# Computed mean nearest-neighbour distance and density of crystals that contain arsenic

Calculations with MACE-MPA-0 in MACE provided the mean nearest-neighbour distance and density of the 21 crystals that contain arsenic collected in the following table. The mean atomic mass requires no calculation of the crystal, since it is fixed by the chemical formula.

| crystal | structure | mean nearest-neighbour distance (Å) | density (g/cm³) | mean atomic mass (u) |
|---|---|---|---|---|
| Cs4CdAsP | R3m | 3.1323 | 3.739 | 107 |
| La4AsN3 | Pm-3m | 2.7822 | 6.482 | 84 |
| SnAs2Te2S2 | I-4m2 | 2.7200 | 5.421 | 84 |
| AlIn3Sb3As | Pm | 2.7091 | 5.164 | 101 |
| AlGa3Bi3As | Pmm2 | 2.6759 | 6.411 | 117 |
| YMnAs2 | P4/nmm | 2.6715 | 6.404 | 73 |
| Al2In3Sb3As2 | Imm2 | 2.6690 | 4.947 | 91 |
| Tl3AsSe2S | Cm | 2.6639 | 6.684 | 125 |
| NbAs2 | C2/m | 2.6120 | 7.434 | 81 |
| TiOsAs | P31m | 2.5554 | 11.313 | 104 |
| TaAs | zinc blende | 2.5173 | 8.650 | 128 |
| Al3Sb2As4P | Imm2 | 2.5159 | 4.152 | 66 |
| Ga4InAs5 | I-4 | 2.5086 | 5.133 | 77 |
| Al3Ga4InAs8 | R3m | 2.4899 | 4.589 | 67 |
| Al3InAs3P | R3m | 2.4687 | 3.899 | 56 |
| Al2Ga2As3P | Pm | 2.4352 | 4.064 | 56 |
| Ga6In2SbAsP6 | Cm | 2.4312 | 4.517 | 64 |
| Al2In4As3N3 | P3m1 | 2.2349 | 5.395 | 65 |
| Ga4AsP2N | Pm | 2.2008 | 4.709 | 54 |
| NiAsO4 | I4_1md | 1.8463 | 5.626 | 33 |
| As2O5 | Cmmm | 1.8288 | 4.720 | 33 |

Among the crystals in the table, Cs4CdAsP has the largest mean nearest-neighbour distance, at 3.1323 Å, and As2O5 has the smallest mean nearest-neighbour distance, at 1.8288 Å. As a rule, though with some deviations, the crystals whose mean atomic mass is higher are also those whose mean nearest-neighbour distance is larger. TaAs and La4AsN3 do not follow the tendency. The mean atomic mass is 128 u for TaAs and 84 u for La4AsN3, so higher for TaAs, while the mean nearest-neighbour distance of TaAs (2.5173 Å) is smaller than that of La4AsN3 (2.7822 Å).